## Films with (010) faces compared by electron affinity and mean nearest-neighbour distance

Below are electron affinity and mean nearest-neighbour distance for 18 films with (010) faces. All values come from PBEsol calculations run in GPAW.

| crystal | crystal structure | film | electron affinity (eV) | mean nearest-neighbour distance (Å) |
|---|---|---|---|---|
| Ge2TeS(010) | Cm | 17.9 Å | 4.12 | 2.542 |
| Y4InN5(010) | Immm | 9.7 Å | 2.81 | 2.332 |
| Zn5Te4Se(010) | Cm | 8.5 Å | 3.43 | 2.513 |
| PbTe(010) | NiAs type | 11.6 Å | 4.36 | 3.137 |
| Pb2O3(010) | Cmcm | 16.6 Å | 4.16 | 2.226 |
| AlGa2InS6(010) | Cm | 3.7 Å | 4.26 | 2.256 |
| PbF2(010) | Pnma | 9.6 Å | 1.96 | 2.364 |
| KCSN(010) | Pbcm | 16.4 Å | 1.93 | 1.718 |
| SnPb2TeSe2(010) | Imm2 | 12.4 Å | 3.65 | 2.881 |
| Cu2SnS3(010) | Cc | 11.4 Å | 4.85 | 2.283 |
| Ge4SnTe3Se2(010) | Cm | 6.2 Å | 4.31 | 2.618 |
| Sr3P4(010) | Fdd2 | 8.6 Å | 2.23 | 2.572 |
| CdGeSnO4(010) | – | 10 Å, Ge at the surface | 4.57 | 2.066 |
| LiAsSe2(010) | Cc | 5.4 Å | 4.40 | 2.436 |
| Bi4PClO4(010) | C2/m | 3.8 Å | 3.40 | 2.236 |
| NaLiY2Se4(010) | C2/m | 10.1 Å | 3.30 | 2.739 |
| MnZnCdTe3(010) | Imm2 | 4.4 Å | 4.07 | 2.619 |
| Li2LuBiS4(010) | C2/m | 5.8 Å | 4.22 | 2.551 |

The mean nearest-neighbour distance ranges from 1.718 Å for KCSN(010) to 3.137 Å for PbTe(010). Knowing the electron affinity of a crystal in this table says little about its mean nearest-neighbour distance. With electron affinities of 4.36 eV and 4.40 eV, PbTe(010) and LiAsSe2(010) are close in electron affinity. Their mean nearest-neighbour distances, 3.137 Å and 2.436 Å, differ clearly.